## C-axis Drude plasma energy, mean nearest-neighbour distance and c-axis product of resistivity and mean free path for a set of crystals that contain tin

Calculations with VASP 6.6.1 at the PBE+D3(BJ) level furnish the c-axis Drude plasma energy, mean nearest-neighbour distance and c-axis product of resistivity and mean free path of the 6 crystals that contain tin collected in the following table. The mean atomic mass requires no calculation, being determined by the composition.

\begin{tabular}{lrrrr}
\hline
crystal & c-axis Drude plasma energy (eV) & mean atomic mass (u) & mean nearest-neighbour distance (Å) & c-axis product of resistivity and mean free path (×10⁻¹⁶ Ω m²) \\
\hline
WSnSe2S2 (P-6m2) & 0.224 & 87.4 & 2.6087 & 6538.91 \\
TaSnSe4 (P-3m1) & 0.639 & 102.6 & 2.6564 & 731.87 \\
WSnSe4 (P-6m2) & 0.798 & 103.1 & 2.6430 & 268.43 \\
MoSnSe4 (P-6m2) & 0.929 & 88.4 & 2.6428 & 180.85 \\
ReSnSe4 (P-6m2) & 1.282 & 103.5 & 2.6352 & 98.01 \\
NbSnSeS3 (P3m1) & 1.519 & 64.5 & 2.5588 & 69.37 \\
\hline
\end{tabular}

Sorting the crystals by c-axis product of resistivity and mean free path and by c-axis Drude plasma energy yields two sequences that are mirror images of each other. At 1.519 eV, the c-axis Drude plasma energy of NbSnSeS3 is the highest in the table, whereas that of WSnSe2S2, at 0.224 eV, is the lowest.